This table summarises the densities of states near the Fermi level of 11 crystals that contain carbon. The values are not measured but were calculated with revPBE in ABINIT. These calculations start from structures that had already been relaxed with PBEsol. The column of mean atomic mass is obtained from the formula of each crystal rather than from the calculations.

| crystal | mean atomic mass (u) | DOS within 0.2 eV of the Fermi level (states/eV per atom) |
|---|---|---|
| NbSiC2 (P6_3mc) | 36.3 | 0.42 |
| Ti2W3CN4 (P3m1) | 71.5 | 0.39 |
| Zr4Al2CN (P-3m1) | 55.6 | 0.37 |
| TiNbAsC (R3m) | 56.9 | 0.37 |
| TiNbCN (R3m) | 41.7 | 0.34 |
| Ta3Nb2C5 (R-3m) | 78.9 | 0.34 |
| TaSiC2 (P6_3mc) | 58.3 | 0.34 |
| Si2C (P3m1) | 22.7 | 0.20 |
| SiC (rock salt) | 20.0 | 0.14 |
| SiC (NiAs type) | 20.0 | 0.12 |
| AlC2N (Pmm2) | 16.3 | 0.09 |

Crystals with a higher mean atomic mass tend, on the whole, to have a higher density of states near the Fermi level as well. Ta3Nb2C5 departs from this tendency. Its mean atomic mass is higher than that of NbSiC2 (78.9 u against 36.3 u), yet its density of states near the Fermi level is lower (0.34 states/eV per atom against 0.42 states/eV per atom). The 4 crystals that contain niobium have a mean density of states near the Fermi level of 0.37 states/eV per atom, compared with 0.24 states/eV per atom for the remainder.